Calculations with PBEsol in VASP 6.6.1 gave the volume per atom, density and formation energy of the 10 crystals of space group P222_1 shown below.

| crystal | volume per atom (Å³) | density (g/cm³) | formation energy (eV/atom) |
|---|---|---|---|
| GaC2N | 8.20 | 5.46 | 0.628 |
| GeSnS4 | 25.42 | 3.48 | -0.327 |
| MgZnCd2S4 | 22.69 | 4.05 | -0.861 |
| Sc2CuAgS4 | 21.66 | 3.73 | -1.133 |
| CdHgAs4 | 24.97 | 6.79 | 0.015 |
| AuPdSn4Bi4 | 26.23 | 10.22 | -0.131 |
| In4Sb2AsP | 30.59 | 5.49 | -0.101 |
| AlGaAg2S4 | 20.79 | 4.40 | -0.642 |
| CaMgPb2P4 | 28.29 | 4.42 | -0.120 |
| BC2N | 5.83 | 3.48 | -0.257 |

For the 4 entries that contain sulfur, the mean density comes to 3.92 g/cm³. For the rest it is 5.98 g/cm³. A higher formation energy generally goes with a higher density. An exception is GaC2N. With a higher formation energy than AuPdSn4Bi4 (0.628 eV/atom and -0.131 eV/atom), it has the lower density (5.46 g/cm³ and 10.22 g/cm³).